### On the effective hole mass and effective electron mass of crystals of space group P-6m2

For 8 crystals of space group P-6m2, the table gives the effective hole mass and effective electron mass. The values come from calculations with r2SCAN+D3(BJ), carried out in GPAW 26.7.0. A separate relaxation with PBE+D3(BJ) supplied the crystal structures. No calculation enters the mean atomic mass. It is derived from the formula of each crystal.

```
crystal  hole mass (mₑ)  electron mass (mₑ)  mean atomic mass (u)
GaS               0.423                 0.5                 50.89
GaTe              0.185                 0.4                 98.66
Ga2SeS            0.344                 0.2                 62.62
GaInS2            0.411                 0.2                 62.17
Al2PN             1.201                 0.2                 24.74
In2SeS            0.244                 0.1                 85.17
GaSe              0.267                 0.1                 74.35
Ga2TeSe           0.173                 0.1                 86.50
```

On the whole, the crystals with the higher mean atomic mass are those with the smaller effective hole mass. One exception is GaTe. Its mean atomic mass of 98.66 u exceeds the 86.50 u of Ga2TeSe, but its effective hole mass (0.185 mₑ) is larger than that of Ga2TeSe (0.173 mₑ). Among these crystals, Al2PN reaches the largest effective hole mass. The crystal with the smallest effective hole mass is Ga2TeSe.